## Results for point defects in crystals that contain oxygen: change in volume per atom and maximum gap near the Fermi level

The table below lists the change in volume per atom and maximum gap near the Fermi level of 19 point defects in crystals that contain oxygen, calculated with r2SCAN+rVV10 in the unnamed plane-wave code.

```
crystal     crystal structure                      defect  change in volume (%)  max. gap near the Fermi level (eV)
Li2GeO3                Cmc2_1  Si-doped, cell of 36 atoms                 -1.25                                4.59
Ca2Ga2O5                 Ima2  Al-doped, cell of 36 atoms                 -1.05                                3.22
ZrO2                   P2_1/c  Na-doped, cell of 24 atoms                  1.95                                3.16
Ga2O3                    Ia-3   F-doped, cell of 40 atoms                  1.92                                2.95
SrBi2O4                  C2/m                     12.5% S                 12.82                                2.86
In2Si2O7                 C2/m  Ga-doped, cell of 44 atoms                  1.61                                2.85
LaVO4                  P2_1/c  Hf-doped, cell of 24 atoms                  3.20                                2.63
Mg2Al3GaO8               R-3m  Co-doped, cell of 28 atoms                 -0.05                                2.44
LiNbO3                    R-3  Ni-doped, cell of 40 atoms                 -0.55                                2.04
TiNiO3                    R-3  Al-doped, cell of 40 atoms                 -0.73                                1.99
TaNO                   P2_1/c                     4.17% P                  1.64                                1.62
Ti3PbO8                  Cmmm  Sc-doped, cell of 48 atoms                 -0.76                                1.53
ScVO4                  I4_1/a  Cd-doped, cell of 24 atoms                 11.17                                1.43
Ba2In2O5                 Ima2   S-doped, cell of 36 atoms                  3.41                                1.28
CrO3                     Ama2   N-doped, cell of 32 atoms                  0.94                                1.08
Zn3CdO4                    Cm   Y-doped, cell of 32 atoms                  2.77                                0.84
Ag3SeNO3                  R3c  Sb-doped, cell of 32 atoms                  0.58                                0.64
Zn3Pb5O8                 P4mm  Sb-doped, cell of 32 atoms                 -1.36                                0.49
HgO                    P3_221                    8.33% Co                 -3.05                                0.37
```

No clear trend links the change in volume per atom to the maximum gap near the Fermi level across this set. The mean maximum gap near the Fermi level is 2.87 eV among the 3 crystals that contain gallium and 1.84 eV among the rest. Si-doped Li2GeO3 tops the table for maximum gap near the Fermi level with 4.59 eV, while HgO with 8.33% Co comes last with 0.37 eV.